# Net spin moment per atom and density in a set of crystals of four elements

The table below lists net spin moment per atom and density for 10 crystals of four elements, all calculated with r2SCAN in the unnamed code.

| crystal | structure | net moment per atom (μB) | density (g/cm³) |
|---|---|---|---|
| YTiTa2O8 | C2 | 0.083 | 7.613 |
| HfTi2VO8 | Pmm2 | 0.083 | 6.240 |
| Mg2CuHg3O6 | C2/m | 0.083 | 8.427 |
| Sr3Ti2RuO9 | P-3m1 | 0.133 | 5.580 |
| K2HfRuO6 | Fm-3m | 0.199 | 5.939 |
| Sr2WMoO6 | Fm-3m | 0.199 | 7.133 |
| Ba2ZrRuO6 | P4/mmm | 0.212 | 6.719 |
| Ba3TaRu2O9 | P4/mmm | 0.214 | 7.826 |
| Ca2LaRuO6 | R-3 | 0.300 | 4.926 |
| Fe2Co3Ni2Pd | Pmmm | 1.622 | 9.207 |

No clear trend links density to net spin moment per atom in this set.